Here I collect 19 films with (100) faces together with their mean nearest-neighbour distance and surface energy. All values come from my own PET-OMat-S calculations in UPET.

| crystal | crystal structure | film | mean nearest-neighbour distance (Å) | surface energy (J/m²) |
|---|---|---|---|---|
| Ge3C(100) | P-4m2 | 5.4 Å | 2.08 | 0.8 |
| CrFeBP(100) | Pmn2_1 | 5.1 Å | 2.12 | 1.7 |
| YOF(100) | P4/nmm | 3.8 Å | 2.15 | 0.8 |
| Al4GaP5(100) | I-4 | 13.0 Å | 2.34 | 1.4 |
| MnFe5(100) | P2/m | 9.6 Å | 2.35 | 2.7 |
| Ga3Co(100) | P4_2/mnm | 15.7 Å | 2.39 | 1.4 |
| Mn2HgS3(100) | Imm2 | 6.1 Å | 2.39 | 0.4 |
| Fe2Co5(100) | C2/m | 8.1 Å | 2.40 | 2.4 |
| TiNiGe2(100) | Pmn2_1 | 7.8 Å | 2.47 | 1.1 |
| TaNbP2(100) | Imm2 | 10.0 Å | 2.49 | 2.6 |
| HfTiSi2(100) | Pmn2_1 | 9.2 Å | 2.51 | 1.8 |
| TaAsP(100) | C2/m | 15.9 Å | 2.57 | 1.3 |
| In3SbP2(100) | I-4m2 | 8.6 Å | 2.62 | 0.4 |
| SrPtGe3(100) | I4mm | 4.5 Å | 2.67 | 0.6 |
| TaMo(100) | Cmmm | 8.1 Å | 2.68 | 3.0 |
| ZrGe(100) | NiAs type | 7.5 Å | 2.69 | 1.4 |
| YTiSi(100) | P4/nmm | 8.1 Å | 2.71 | 1.5 |
| Al2InSb3(100) | I-4m2 | 6.7 Å | 2.73 | 0.5 |
| BaCdSbF(100) | P4/nmm | 9.1 Å | 2.73 | 0.4 |

If there is a connection between mean nearest-neighbour distance and surface energy in these crystals, the table does not show it clearly. The 3 crystals that contain antimony have a mean surface energy of 0.4 J/m², the others one of 1.6 J/m². For TaMo(100) and ZrGe(100) the mean nearest-neighbour distance is nearly the same, 2.68 Å and 2.69 Å, whereas the surface energy is clearly different, 3.0 J/m² and 1.4 J/m².